Crystals of space group Pm that contain nitrogen compared by band gaps

Take 8 crystals of space group Pm that contain nitrogen. Their band gaps were worked out with r2SCAN+rVV10 in VASP, and that is what the table shows. All crystal structures had been relaxed with PBEsol before these calculations were run. Keep in mind that the mean atomic mass is fixed by the formula and isn't calculated.

\begin{tabular}{lrr}
\hline
crystal & band gap (eV) & mean atomic mass (u) \\
\hline
Cs2Rb2NCl & 0.000 & 81.04 \\
GaIn3SbN3 & 0.000 & 72.25 \\
Zr4Nb2C3N3 & 0.000 & 52.40 \\
YSc4AlIn2N8 & 1.294 & 39.84 \\
SiGe4SnN8 & 2.231 & 39.24 \\
SiGe5N8 & 3.071 & 35.95 \\
AlGa2N3 & 2.832 & 34.74 \\
YSc4Al3N8 & 0.843 & 28.86 \\
\hline
\end{tabular}

If you sort by band gap, the mean atomic masses tend to drop as you go, so a larger band gap mostly goes with a lower mean atomic mass. The tendency does not hold for every pair. SiGe4SnN8 has the larger band gap (2.231 eV against 0.843 eV for YSc4Al3N8), yet its mean atomic mass of 39.24 u is higher than that of YSc4Al3N8, at 28.86 u.